### Crystals of three elements: degree of spin polarisation near the Fermi level and net spin moment per atom

We look at the degree of spin polarisation near the Fermi level and net spin moment per atom of 7 crystals of three elements. The numbers are calculated, not measured. The method is vdW-DF2, and the program is SIESTA 5.4.2. The crystal structures were relaxed beforehand with PBE+D3(BJ).

```
crystal,degree of spin polarisation (%),net moment per atom (μB)
FeNiO4 (R-3m),100,0.333
VPtTe4 (C2/m),48,0.260
VPtSe4 (C2/m),62,0.210
VPtS4 (C2/m),74,0.188
CoNiO4 (R-3m),62,0.148
RuWO4 (P-6m2),19,0.062
TiPtTe4 (P2/m),28,0.039
```

The net spin moment per atom and the degree of spin polarisation near the Fermi level tend to go together. A larger net spin moment per atom mostly comes with a higher degree of spin polarisation near the Fermi level. Compare VPtTe4 with VPtS4. The net spin moment per atom of VPtTe4 is larger, 0.260 μB against 0.188 μB. But the degree of spin polarisation near the Fermi level of VPtTe4 is lower, 48 % against 74 %.

The largest net spin moment per atom in the table is that of FeNiO4. The smallest is that of TiPtTe4. In VPtS4 0.188 μB, VPtSe4 0.210 μB, VPtTe4 0.260 μB, one element moves down its group. At each step the net spin moment per atom increases.